## Calculated band gaps for crystals of space group C222_1

Calculated band gaps are given for 13 crystals of space group C222_1. The calculations were done with HSE06 in VASP 6.6.1. The crystal structures were relaxed beforehand with PBEsol. This is a different method. The mean atomic mass was not calculated here. It is given by the chemical formula alone.

```
crystal,mean atomic mass (u),band gap (eV)
AlIn2Sb3,104,1.0
Ga2InAs3,80,1.0
Ga2AgAsSeS,72,1.1
CsCuCl3,61,0.7
Y3TaO7,51,5.1
SnO2,50,3.9
Sc3TaO7,39,5.0
SnSiO4,35,4.9
TaAl3O7,34,4.4
GaPO4,27,6.5
Al2BP3,26,1.7
AlPO4,20,7.4
SiO2,20,7.3
```

The band gap and the mean atomic mass tend to move in opposite directions. A larger band gap is mostly found with a lower mean atomic mass. Y3TaO7 is an exception. Its band gap is larger than that of Al2BP3 (5.1 eV against 1.7 eV). Yet its mean atomic mass, 51 u, is higher than that of Al2BP3, 26 u. The band gap ranges from 0.7 eV for CsCuCl3 to 7.4 eV for AlPO4. Of these crystals, 8 contain oxygen. Their mean band gap is 5.6 eV. For the others, it is 1.1 eV.